For 15 crystals of space group P4mm, the shear modulus, volume per atom and elastic constant C12 were calculated with PBEsol in GPAW 26.7.0, and the results are collected below.

```
crystal	shear modulus (GPa)	volume per atom (Å³)	C12 (GPa)
TiAlIrRu	102.36	13.828	224.54
MoTeO6	110.54	13.535	198.92
NbAlCoRu	79.68	13.640	189.08
TiAlWMo	96.82	15.461	144.91
TaWSi2Ge2	157.47	14.651	143.35
TiWSi2Ge2	132.79	14.427	142.87
MnCr3AlGa	120.09	11.986	132.71
TiMoGe2	92.27	15.208	105.99
TiTaGe2	85.16	16.174	92.55
Ca2ZrTiO6	46.37	12.977	77.17
NaSr2SiI	6.82	41.996	9.10
K2Mg2SbP	18.27	27.703	8.08
Rb2Mg2SbP	16.50	29.572	7.98
Cs2Mg2SbP	15.55	31.536	6.75
K2Ca2BiAs	10.17	36.071	3.94
```

On the whole, the elastic constant C12 is higher where the shear modulus is higher, although the rule is not strict. TaWSi2Ge2 and TiAlIrRu provide a counterexample. The shear modulus of TaWSi2Ge2 is higher (157.47 GPa against 102.36 GPa), but the elastic constant C12 of TaWSi2Ge2 is lower (143.35 GPa against 224.54 GPa).

Among the crystals, 3 contain tungsten. Their shear modulus averages 129.03 GPa, while that of the others averages 58.65 GPa. The shear modulus ranges from 6.82 GPa for NaSr2SiI up to 157.47 GPa for TaWSi2Ge2. The series K2Mg2SbP 18.27 GPa, Rb2Mg2SbP 16.50 GPa, Cs2Mg2SbP 15.55 GPa changes only one element, each time for the next one down the group, and the shear modulus drops with every step.